## Calculated band gaps of crystals that contain arsenic

Below are calculated values for 9 crystals that contain arsenic. The table gives the band gaps, computed with G0W0@PBE in VASP 6.6.1. The crystal structures were relaxed beforehand with another method, r2SCAN. The mean atomic mass comes from the formula, not from the calculations.

| crystal | mean atomic mass (u) | band gap (eV) |
|---|---|---|
| Al3GaAs2P2 (Pm) | 45.31 | 1.947 |
| AlInAsP (P3m1) | 61.92 | 1.891 |
| NaMgAs (P4/nmm) | 40.74 | 1.865 |
| GaAl3As4 (P-43m) | 56.29 | 1.829 |
| B3As2P (Imm2) | 35.54 | 1.820 |
| Al3In3As5P (Cm) | 69.25 | 1.360 |
| AlInAs2 (P-4m2) | 72.91 | 1.314 |
| AlIn2As2P (Imm2) | 72.91 | 1.196 |
| V2Fe2BiAs (P-4m2) | 82.91 | 0.346 |

In general, a higher mean atomic mass goes with a smaller band gap. Compare AlInAsP with B3As2P. The mean atomic mass is 61.92 u for AlInAsP and 35.54 u for B3As2P. The band gap is 1.891 eV for AlInAsP and 1.820 eV for B3As2P, so it is larger for the crystal with the higher mean atomic mass. The largest band gap belongs to Al3GaAs2P2, at 1.947 eV. The smallest belongs to V2Fe2BiAs, at 0.346 eV.

The calculations give no answer on whether all these crystals can be made. Some of them are only hypothetical.